# Crystals of space group Pmm2: calculated minimum direct gap and formation energy

For 16 crystals of space group Pmm2, the minimum direct gap and formation energy were calculated with PBEsol in GPAW and are given in the table.

```
crystal     minimum direct gap (eV)  formation energy (eV/atom)
AlGa2InSb4                    0.175                     −0.1077
Na2Zn2TeC                     0.388                      0.0946
ZnBeHg2Te4                    0.464                     −0.2412
WSnO5                         0.632                     −1.7860
RbYSeO                        0.747                     −1.9752
Al3GaSbAs3                    0.807                     −0.2992
HfPbBi2O6                     1.012                     −1.6793
Zr3TiS8                       1.061                     −1.4249
MgBeCd2Se4                    1.398                     −0.7486
Sr2HfPbO6                     1.434                     −2.5321
CaTi2PbO6                     2.585                     −2.7741
Zr2HfSnO8                     2.594                     −3.0456
KScTi2O6                      3.135                     −3.0212
Ba2LaTaO6                     3.195                     −2.9994
Mg2ZrSiO6                     3.216                     −2.6768
Zr3HfO8                       4.182                     −3.5270
```

Of all entries, Na2Zn2TeC has the highest formation energy (0.0946 eV/atom) and Zr3HfO8 the lowest formation energy (−3.5270 eV/atom). The formation energy tends to fall as the minimum direct gap rises across the table.

Compared with RbYSeO, MgBeCd2Se4 goes against the tendency. Its minimum direct gap is larger (1.398 eV against 0.747 eV), but its formation energy is higher (−0.7486 eV/atom against −1.9752 eV/atom). For the 10 crystals that contain oxygen, the mean formation energy is −2.6017 eV/atom, against −0.4545 eV/atom for the rest.